For 7 mercury-doped crystals we compute the change in volume per atom, distance to the site's neighbours and density of states near the Fermi level with PBE in the unnamed code. The table gives the values.

```
crystal     crystal structure                                                                defect  change in volume (%)  mean distance to neighbours (Å)  DOS within 0.4 eV of the Fermi level (states/eV per atom)
Al3In2CuO8                 Cm                                            Hg-doped, cell of 28 atoms                   0.5                            2.367                                                       0.13
Cu6PtAs                 Fm-3m                                            Hg-doped, cell of 32 atoms                   1.5                            2.707                                                       0.37
Al3Cu2                  P-3m1  Hg-doped, +1.6% biaxial strain in the (0001) plane, cell of 45 atoms                   0.4                            2.835                                                       0.29
Ti2AlGa                  Pmmm                                            Hg-doped, cell of 32 atoms                   0.9                            2.889                                                       0.82
InAg6Sn                  Pmm2                                            Hg-doped, cell of 32 atoms                  -0.5                            3.065                                                       0.31
Mg2AgPd                  Cmmm   Hg-doped, +1.2% biaxial strain in the (110) plane, cell of 32 atoms                   0.3                            3.101                                                       0.35
In                        hcp                                            Hg-doped, cell of 36 atoms                  -0.2                            3.376                                                       0.50
```

Sorting by change in volume per atom, we find that the distance to the site's neighbours mostly falls as the change in volume per atom rises. A comparison of Hg-doped Cu6PtAs and Hg-doped Al3In2CuO8 runs against this tendency. Hg-doped Cu6PtAs has the larger change in volume per atom of the two (1.5 % against 0.5 %), while its distance to the site's neighbours (2.707 Å) is larger than that of Hg-doped Al3In2CuO8 (2.367 Å). Grouping the 3 crystals that contain indium gives a mean change in volume per atom of -0.1 %. Outside this group the mean is 0.8 %.